**Calculated surface energy and density of states near the Fermi level for films that contain rhodium**

This table gathers calculated surface energy and density of states near the Fermi level for 13 films that contain rhodium. The calculations were done in VASP with r2SCAN.

| crystal | crystal structure | film | surface energy (J/m²) | DOS within 0.2 eV of the Fermi level (states/eV per atom) |
|---|---|---|---|---|
| RhTe2(001) | Pa-3 | 9.6 Å | 0.45 | 0.48 |
| RhPb2(101) | I4/mcm | 8.8 Å | 0.58 | 0.54 |
| RhSn(001) | P2_13 | 7.7 Å | 1.07 | 0.59 |
| LiRh2As(110) | Heusler | 4.1 Å | 1.15 | 0.64 |
| RhO2(110) | rutile | 12.7 Å | 1.48 | 0.70 |
| Al3NiPtRh(110) | P4mm | 4.1 Å | 1.73 | 0.61 |
| Al2NiRh(110) | P4/mmm | 4.1 Å | 1.92 | 0.53 |
| YRh2Si2(100) | I4/mmm | 6.0 Å | 2.08 | 0.55 |
| Al2RhIr(110) | P4/mmm | 4.2 Å | 2.29 | 0.60 |
| VRh8(100) | I4/mmm | 8.0 Å | 2.60 | 1.13 |
| RhRu2(001) | C2/m | 12.3 Å | 2.64 | 1.12 |
| RhW(100) | Pmma | 11.0 Å | 2.64 | 0.77 |
| RhRu(001) | C2/m | 8.2 Å | 2.75 | 1.34 |

Of the crystals in the table, RhRu(001) has the highest surface energy, at 2.75 J/m², and RhTe2(001) has the lowest surface energy, at 0.45 J/m². The surface energy and the density of states near the Fermi level mostly rise together here. Not every pair fits. YRh2Si2(100) has a surface energy of 2.08 J/m² and LiRh2As(110) one of 1.15 J/m², so the surface energy of YRh2Si2(100) is higher, but the density of states near the Fermi level of YRh2Si2(100) is lower: 0.55 states/eV per atom, compared with 0.64 states/eV per atom for LiRh2As(110). The tendency does not hold for Al2NiRh(110) and RhSn(001) either. The surface energy is higher for Al2NiRh(110) (1.92 J/m²) than for RhSn(001) (1.07 J/m²), but the density of states near the Fermi level of Al2NiRh(110) is lower, 0.53 states/eV per atom as opposed to 0.59 states/eV per atom. With surface energies of 2.60 J/m² and 2.64 J/m², VRh8(100) and RhW(100) are nearly alike in this respect, yet the density of states near the Fermi level of VRh8(100) is 1.13 states/eV per atom and that of RhW(100) is 0.77 states/eV per atom.